### Defect formation energy and gap between filled and empty levels of point defects in crystals that contain strontium

This table covers 10 point defects in crystals that contain strontium. For each crystal it gives the defect formation energy and gap between filled and empty levels. The values come from calculations with r2SCAN, run in VASP 6.6.1.

| crystal | crystal structure | defect | defect formation energy (eV) | gap between filled and empty levels (eV) |
|---|---|---|---|---|
| SrTa2O6 | P4/mmm | Sr interstitial, cell of 37 atoms | -2.596 | 0.00 |
| Ba2SrWO6 | R-3 | Ba vacancy, cell of 29 atoms | 9.091 | 0.17 |
| SrHBr | P4/nmm | H vacancy, cell of 23 atoms | 1.440 | 1.28 |
| BaSrCd4P4 | C2/m | Ba interstitial, cell of 31 atoms | 1.479 | 0.00 |
| SrCaSi | Pnma | Ca-on-Sr antisite, cell of 24 atoms | 0.081 | 0.71 |
| SrAlGeH | P3m1 | Al vacancy, cell of 35 atoms | 3.182 | 0.00 |
| Sr2Al7In | C222 | H interstitial, cell of 31 atoms | 0.360 | 0.00 |
| SrI2 | fluorite | Sr vacancy, cell of 23 atoms | 7.333 | 0.00 |
| SrSnS3 | Pnma | S vacancy (next to 2 Sn), cell of 39 atoms | 1.853 | 1.05 |
| SrCaTi2O6 | I-42m | Ca vacancy, cell of 39 atoms | 9.527 | 0.00 |

The defect formation energy ranges from -2.596 eV for the Sr interstitial in SrTa2O6 to 9.527 eV for the Ca vacancy in SrCaTi2O6. Sorting these crystals by defect formation energy gives no clear pattern in the gap between filled and empty levels. All defects here carry no charge. The energies refer to exchanging atoms with the pure elements.